Minimum direct gaps of crystals that contain magnesium

The minimum direct gaps shown for these 10 crystals that contain magnesium come from HSE06@PBE calculations run in GPAW. The geometries used here had been relaxed with PBEsol. Mean atomic masses come from the chemical formulas, not from the calculations.

| crystal | structure | minimum direct gap (eV) | mean atomic mass (u) |
|---|---|---|---|
| MgNb2O6 | Pbcn | 5.6 | 34.0 |
| KMgAs | P4/nmm | 2.0 | 46.1 |
| KNaMgF4 | I4mm | 8.5 | 23.2 |
| MgGe2PbN4 | Cm | 2.4 | 54.1 |
| MgGeO3 | Cmcm | 4.5 | 29.0 |
| Mg2AlTlCl8 | Cmmm | 4.9 | 47.0 |
| LiMgF3 | cubic perovskite | 8.5 | 17.6 |
| Mg2PBr | P-6m2 | 1.6 | 39.9 |
| MgCd5Te6 | P3m1 | 1.7 | 112.7 |
| MgHF | half-Heusler | 5.7 | 14.8 |

Crystals that contain fluorine, 3 in number, average 7.6 eV in minimum direct gap. The remaining ones average 3.2 eV. Crystals with a larger minimum direct gap tend to have a lower mean atomic mass, though not in every case. MgGe2PbN4 has a larger minimum direct gap than Mg2PBr (2.4 eV against 1.6 eV). Its mean atomic mass, at 54.1 u, is nevertheless higher than the 39.9 u of Mg2PBr.